**Table of density of states near the Fermi level, density and mean nearest-neighbour distance for crystals of two elements**

Calculated values of the density of states near the Fermi level, density and mean nearest-neighbour distance for 11 crystals of two elements are collected in the table. The calculations used PBE in VASP. PBE usually gives volumes slightly larger than measured, and so densities slightly too low.

| crystal | structure | DOS within 0.2 eV of the Fermi level (states/eV per atom) | density (g/cm³) | mean nearest-neighbour distance (Å) |
|---|---|---|---|---|
| Si4C | C2/m | 0.3 | 2.85 | 2.137 |
| VB | rock salt | 0.3 | 5.22 | 2.142 |
| V3Ni | Pm-3n | 1.4 | 6.90 | 2.404 |
| Ta2Se5 | P2/m | 0.6 | 6.24 | 2.517 |
| FeCu3 | Cu3Au type | 1.5 | 8.42 | 2.580 |
| Ta2Te5 | I4/mmm | 0.7 | 4.71 | 2.649 |
| MgPt | P2_13 | 0.4 | 11.06 | 2.672 |
| CuHg | CsCl type | 0.3 | 12.95 | 2.802 |
| LaSi | Pnma | 0.9 | 5.41 | 2.831 |
| MgW2 | cubic Laves | 1.0 | 11.86 | 2.842 |
| SrIr2 | cubic Laves | 1.1 | 13.46 | 2.898 |

A larger mean nearest-neighbour distance mostly goes with a higher density in this table. Ta2Te5 goes against this tendency. Its mean nearest-neighbour distance is larger than that of V3Ni (2.649 Å against 2.404 Å), yet its density, 4.71 g/cm³, is lower than the 6.90 g/cm³ of V3Ni. Although LaSi and MgW2 match closely in mean nearest-neighbour distance, at 2.831 Å and 2.842 Å, their density is clearly different, 5.41 g/cm³ against 11.86 g/cm³.